This entry holds the minimum direct gaps of 12 crystals that contain oxygen, as calculated with PBEsol in GPAW 26.7.0. The mean atomic masses were worked out from the formulas alone.

```
crystal,structure,mean atomic mass (u),minimum direct gap (eV)
BaNaNbSnO6,F-43m,47,3.19
HfO2,Pa-3,70,4.35
YAlO3,Pnma,33,5.77
YV2BiO8,I-4m2,44,2.96
TlSn2SbO6,Amm2,66,1.30
YCuSO,R3m,50,1.04
ZrHf2SnO8,P1,58,3.41
CsLaMoO5,P4/nmm,56,3.10
HfSiGePbO8,Imm2,51,0.77
AlAgPt3O8,R3m,65,1.08
SiBi12O20,I23,87,2.66
YTaGe2O6,P4/mmm,51,0.81
```

The largest minimum direct gap in the table belongs to YAlO3 (5.77 eV), the smallest to HfSiGePbO8 (0.77 eV). There is no clear link between mean atomic mass and minimum direct gap in this set.